# Bismuth-doped crystals: distance to the site's neighbours, maximum gap near the Fermi level, maximum atomic spin moment and change in volume per atom

Here we have 8 bismuth-doped crystals, and for each one the table lists the distance to the site's neighbours, maximum gap near the Fermi level, maximum atomic spin moment and change in volume per atom, which we calculated with PBE in VASP.

```
crystal    crystal structure                                                                 defect  mean distance to neighbours (Å)  max. gap near the Fermi level (eV)  max. spin moment of an atom (μB)  change in volume (%)
Sr4Se3S                 R-3m                                             Bi-doped, cell of 32 atoms                           3.2517                               1.327                              0.33                 2.757
K2MnTe2                 Ibam                                             Bi-doped, cell of 30 atoms                           3.1650                               0.566                              4.21                 3.650
MgTe                  Cmc2_1  Bi-doped, +1.5% biaxial strain in the (10-10) plane, cell of 32 atoms                           2.9103                               1.448                              0.29                −0.230
MgCdTe2                 P3m1                                             Bi-doped, cell of 36 atoms                           2.8917                               0.823                              0.21                 0.401
GePbB2O6                 R-3                                             Bi-doped, cell of 40 atoms                           2.5819                               3.227                              0.40                 0.475
Mg2SiGeN4                 Pc                                             Bi-doped, cell of 32 atoms                           2.2152                               1.327                              0.21                 5.480
TiSnPb2O6               P4mm                                             Bi-doped, cell of 40 atoms                           2.2024                               1.533                              0.24                 2.171
HfGeO4                I4_1/a                                             Bi-doped, cell of 24 atoms                           2.1212                               2.320                              0.17                 5.761
```

The distance to the site's neighbours spans from 2.1212 Å for Bi-doped HfGeO4 up to 3.2517 Å for Bi-doped Sr4Se3S. If you sort by maximum atomic spin moment, you'll see that the distance to the site's neighbours mostly goes up along with it, so a larger maximum atomic spin moment tends to come with a larger distance to the site's neighbours. Not every crystal fits, though. Bi-doped GePbB2O6 has a maximum atomic spin moment of 0.40 μB against 0.29 μB for Bi-doped MgTe, but its distance to the site's neighbours, at 2.5819 Å, is smaller than the 2.9103 Å of Bi-doped MgTe. Averaged over the 3 crystals that contain oxygen, the distance to the site's neighbours is 2.3018 Å, while the others come to 2.8868 Å.